### Point defects in crystals that contain palladium and their calculated change in volume per atom and distance to the site's neighbours

The table below lists 20 point defects in crystals that contain palladium with their change in volume per atom and distance to the site's neighbours. All of these values come from PET-OMat-S calculations run in UPET 0.3.1.

| crystal | crystal structure | defect | change in volume (%) | mean distance to neighbours (Å) |
|---|---|---|---|---|
| SrPd5 | P6/mmm | Ba-doped, cell of 36 atoms | 0.69 | 3.429 |
| Mg4Pd3 | R-3 | Cu-doped, cell of 28 atoms | -0.17 | 2.979 |
| ZrPdAs | P-62m | Nb-doped, cell of 27 atoms | -0.77 | 2.948 |
| NiPdGe | P4/nmm | 12.5% Fe | -1.00 | 2.833 |
| CdPd5Se | P4/mmm | 5% Pt | 0.07 | 2.830 |
| Pd4SiGe3 | P2_1/m | 6.25% Au | 1.04 | 2.820 |
| NiPd5 | P-3m1 | Cd-doped, cell of 24 atoms | 1.25 | 2.811 |
| Ga5Pd | I4/mcm | Au-doped, cell of 24 atoms | 1.90 | 2.775 |
| Pd2Si | antifluorite | Bi-doped, cell of 24 atoms | 5.02 | 2.743 |
| FePd | R-3m | Pt-doped, cell of 32 atoms | 0.81 | 2.740 |
| Au2PdSn3 | R-3c | Ni-doped, cell of 24 atoms | -1.42 | 2.739 |
| PdPt3Si3Ge | Pm | 8.33% Ga | 0.43 | 2.705 |
| CuPd | CsCl type | Cd-doped, cell of 32 atoms | 1.88 | 2.697 |
| Cu3Pd | Cu3Au type | 3.7% Au | 1.34 | 2.690 |
| Zn2NiPd | Pmmm | Fe-doped, cell of 32 atoms | -0.70 | 2.675 |
| CoPd | P3m1 | 6.25% Fe | 0.23 | 2.669 |
| SrPd2As2 | I4/mmm | 25% Ag | 2.28 | 2.664 |
| PdSi | Pnma | Zn-doped, cell of 32 atoms | -0.01 | 2.653 |
| LaPd2As2 | I4/mmm | Pt-doped, cell of 25 atoms | 0.28 | 2.550 |
| Co5Pd2 | R-3m | 5% Ni | -0.02 | 2.545 |

The change in volume per atom spans from -1.42 % for Ni-doped Au2PdSn3 up to 5.02 % for Bi-doped Pd2Si. Sorting by distance to the site's neighbours tells you little about the change in volume per atom. The two don't follow each other in any obvious way in this set.